The table below lists the elastic constant C11, formation energy and volume per atom of 11 crystals that contain titanium. All values were calculated with MACE-MPA-0 in MACE.

<table>
<tr><th>crystal</th><th>C11 (GPa)</th><th>formation energy (eV/atom)</th><th>volume per atom (Å³)</th></tr>
<tr><td>TiAlO3 (R3c)</td><td>354.99</td><td>−2.983</td><td>9.62</td></tr>
<tr><td>Ba2TiNbO6 (Fm-3m)</td><td>267.28</td><td>−3.088</td><td>13.80</td></tr>
<tr><td>TiMoSi (half-Heusler)</td><td>140.30</td><td>0.268</td><td>17.24</td></tr>
<tr><td>ZrTi2NbO8 (I-4m2)</td><td>337.60</td><td>−3.013</td><td>12.33</td></tr>
<tr><td>TiTa3O8 (P4/mmm)</td><td>359.24</td><td>−2.694</td><td>10.31</td></tr>
<tr><td>La2Ti2SeO5 (P4/mmm)</td><td>266.15</td><td>−2.892</td><td>14.75</td></tr>
<tr><td>HfTiS4 (P-4m2)</td><td>119.06</td><td>−1.117</td><td>19.21</td></tr>
<tr><td>LaTiTeO2 (P4/mmm)</td><td>177.59</td><td>−1.881</td><td>18.98</td></tr>
<tr><td>MgTi2Ga (I-4m2)</td><td>116.72</td><td>−0.109</td><td>17.48</td></tr>
<tr><td>Ca2TiSnO6 (Fm-3m)</td><td>310.47</td><td>−2.733</td><td>12.58</td></tr>
<tr><td>Ti2CN4 (P-3m1)</td><td>115.32</td><td>−0.877</td><td>10.69</td></tr>
</table>

Among these crystals, the elastic constant C11 is highest for TiTa3O8, where it reaches 359.24 GPa. It is lowest for Ti2CN4, at 115.32 GPa. As a rule, crystals with a higher elastic constant C11 have a lower formation energy, though the rule does not hold in every case. TiTa3O8 does not follow this pattern. Its elastic constant C11 of 359.24 GPa is higher than the 267.28 GPa of Ba2TiNbO6, yet its formation energy, −2.694 eV/atom, is higher than that of Ba2TiNbO6 (−3.088 eV/atom). We can split the table into two groups. The 7 crystals that contain oxygen have an average elastic constant C11 of 296.19 GPa, and the other crystals average 122.85 GPa.